## Table of work function and density of states near the Fermi level for sheets that contain zirconium

The table lists the work function and density of states near the Fermi level of 6 sheets that contain zirconium. All values were calculated with LDA in SIESTA 5.4.2. Structures were not relaxed in this step. They had been relaxed beforehand with PBE+D3(BJ).

| crystal | form | work function (eV) | DOS within 0.2 eV of the Fermi level (states/eV per atom) |
|---|---|---|---|
| ZrSnSe4 | single layer | 6.09 | 0.218 |
| ZrTeSe | single layer | 5.13 | 0.258 |
| ZrHfTaSe6 | 2 layers | 5.30 | 0.330 |
| ZrTaS4 | single layer | 5.40 | 0.373 |
| Zr2HfVSe8 | 2 layers | 5.69 | 0.429 |
| ZrHfVSe6 | 2 layers | 5.82 | 0.560 |

No crystal in the table exceeds the density of states near the Fermi level of ZrHfVSe6, which is 0.560 states/eV per atom. None falls below that of ZrSnSe4, which is 0.218 states/eV per atom. No clear tendency links the work function to the density of states near the Fermi level here. Taken together, the 3 crystals that contain hafnium average 0.440 states/eV per atom in density of states near the Fermi level. The remaining crystals average 0.283 states/eV per atom.